### Crystals of three elements: maximum zone-centre phonon frequency without LO shift, volume per atom and minimum optical phonon frequency

In this section we compare 16 crystals of three elements. With PET-OMat-S in UPET 0.3.1, we calculate their maximum zone-centre phonon frequency without LO shift, volume per atom and minimum optical phonon frequency, which the table lists. We do not calculate the mean atomic mass. We take it from the formula of each crystal.

| crystal | mean atomic mass (u) | max. phonon at Γ, no LO shift (cm⁻¹) | volume per atom (Å³) | min. optical phonon at Γ (cm⁻¹) |
|---|---|---|---|---|
| TiCdBi2 (R-3m) | 144.56 | 217 | 26.51 | 32.81 |
| LuPtBi (half-Heusler) | 193.01 | 119 | 24.66 | 113.29 |
| InCuSn2 (P-6m2) | 103.95 | 177 | 24.28 | 43.70 |
| KBS2 (R3m) | 28.51 | 901 | 20.43 | -74.10 |
| CoPtTe2 (P-3m1) | 127.30 | 187 | 19.91 | 48.07 |
| Cu3PtSn4 (P2/m) | 107.57 | 235 | 19.82 | 42.61 |
| TiAl8Ag3 (C222) | 48.94 | 352 | 18.43 | -46.06 |
| Mn2SeS (R-3m) | 55.23 | 234 | 17.55 | 111.44 |
| Ta2PtW (P4/mmm) | 185.20 | 183 | 16.97 | 68.90 |
| ZrTi9Ge6 (Amm2) | 59.86 | 351 | 16.55 | 95.43 |
| CoPdPt (P3m1) | 120.14 | 242 | 14.18 | 73.60 |
| ReW2O9 (P4/mmm) | 58.16 | 907 | 14.13 | 49.24 |
| VMoP2 (P3m1) | 52.21 | 450 | 13.91 | 130.23 |
| Co10NiRh5 (Pm) | 72.66 | 267 | 11.99 | 97.54 |
| In3B5N8 (C2) | 31.91 | 1219 | 11.25 | -50.17 |
| NbSi7C8 (P3m1) | 24.10 | 887 | 10.97 | -52.02 |

As a rule, the table shows a smaller volume per atom for crystals whose maximum zone-centre phonon frequency without LO shift is higher. KBS2 does not follow this trend. Its maximum zone-centre phonon frequency without LO shift is higher than that of CoPdPt (901 cm⁻¹ against 242 cm⁻¹), but its volume per atom is larger (20.43 Å³ against 14.18 Å³).

We find a further exception in Cu3PtSn4 and Ta2PtW. Although Cu3PtSn4 has the higher maximum zone-centre phonon frequency without LO shift (235 cm⁻¹ for Cu3PtSn4, 183 cm⁻¹ for Ta2PtW), its volume per atom of 19.82 Å³ is larger than the 16.97 Å³ of Ta2PtW. The maximum zone-centre phonon frequency without LO shift is almost the same for KBS2 (901 cm⁻¹) and NbSi7C8 (887 cm⁻¹). Their volumes per atom, 20.43 Å³ and 10.97 Å³, are clearly different. TiCdBi2 has the largest volume per atom in the table (26.51 Å³), and NbSi7C8 has the smallest volume per atom (10.97 Å³). The table reports imaginary frequencies with a minus sign. Such a frequency tells us that this form of the structure is not stable.